Results for films with (11-20) faces that contain gold: work function and surface energy

Calculations with PBE in Quantum ESPRESSO 7.5 provide the work function and surface energy of 12 films with (11-20) faces that contain gold, which are set out in the table below.

| crystal | crystal structure | film | work function (eV) | surface energy (J/m²) |
|---|---|---|---|---|
| InAuSb2(11-20) | R3m | 4.5 Å | 4.56 | 0.3 |
| Cd2AgAuSb2(11-20) | R3m | 7.1 Å | 4.48 | 0.5 |
| CuAuSnBi(11-20) | P3m1 | 6.7 Å | 4.44 | 0.6 |
| CuAuSn2(11-20) | P-3m1 | 4.3 Å | 4.38 | 0.6 |
| InAgAu3(11-20) | P3m1 | 6.9 Å | 4.58 | 0.7 |
| AuPdSn2(11-20) | P-3m1 | 6.3 Å | 4.15 | 0.7 |
| La2Au2SnAs(11-20) | P-6m2 | 4.7 Å | 3.94 | 0.8 |
| NiAuSn2(11-20) | P-3m1 | 10.4 Å | 4.48 | 0.8 |
| AgAu(11-20) | R-3m | 5.9 Å | 4.53 | 0.9 |
| CuAu6(11-20) | R-3m | 7.3 Å | 4.99 | 1.0 |
| Cu2Au(11-20) | CdI2 type | 4.2 Å | 4.73 | 1.2 |
| HfGaAu(11-20) | P-6m2 | 6.7 Å | 4.46 | 1.5 |

No clear relation between the work function and the surface energy emerges from these results.